# Transverse speed of sound, Young's modulus and elastic constant C12 for crystals that contain tin

The table holds calculated transverse speed of sound, Young's modulus and elastic constant C12. It covers 15 crystals that contain tin. The method is MACE-MPA-0, and the program is MACE.

```
crystal        structure  transverse speed of sound (km/s)  Young's modulus (GPa)  C12 (GPa)
SrLiSn          P6_3/mmc                              2.15                  44.55         16
SiSn3Pb2            P3m1                              1.30                  28.99         29
Ti2SnPbO6           P4mm                              2.53                  95.81         36
Sn4PbSe5          I4/mmm                              1.76                  51.92         50
Si6GeSn              R3m                              3.39                  98.23         52
PtSn2           fluorite                              1.52                  64.86         59
ScPdSn      half-Heusler                              2.03                  74.22         63
Sr2ZrSnO6          Fm-3m                              3.91                 215.43         76
Zr3Sn3N8              R3                              2.08                  66.14         80
BaSnTeO2          P4/mmm                              1.98                  60.77         82
LiSn2BiO6             R3                              2.75                 136.89         88
Ba3Ru2SnO9         P-3m1                              3.04                 166.84         94
SnN            rock salt                              2.81                 156.69        106
HfGe2SnO6           P4/m                              3.20                 186.00        129
SnC7               P-43m                              4.72                 308.19        164
```

A higher transverse speed of sound tends to go with a higher Young's modulus. SrLiSn and PtSn2 are one exception to this. The transverse speed of sound of SrLiSn is higher (2.15 km/s against 1.52 km/s). Its Young's modulus is lower (44.55 GPa against 64.86 GPa). The Young's modulus ranges from 28.99 GPa for SiSn3Pb2 to 308.19 GPa for SnC7. The mean Young's modulus is 58.91 GPa for the 3 crystals that contain lead. For the remaining crystals it is 131.57 GPa.